# Calculated values of lattice parameter c and formation energy across crystals of space group R-3c

We report the lattice parameter c and formation energy of 8 crystals of space group R-3c. Every value results from a calculation with PBE in ABINIT.

| crystal | c (Å) | formation energy (eV/atom) |
|---|---|---|
| YAlO3 | 12.740 | -3.261 |
| GaInO3 | 13.393 | -1.530 |
| Ga2O3 | 13.616 | -1.779 |
| ScInO3 | 14.254 | -2.379 |
| AlH3 | 11.848 | -0.004 |
| In2O3 | 14.761 | -1.499 |
| AlInO3 | 13.019 | -2.148 |
| TaAgO3 | 13.890 | -1.979 |

The highest formation energy belongs to AlH3 (-0.004 eV/atom) and the lowest formation energy to YAlO3 (-3.261 eV/atom). Across the table, the lattice parameter c gives no clear indication of the formation energy.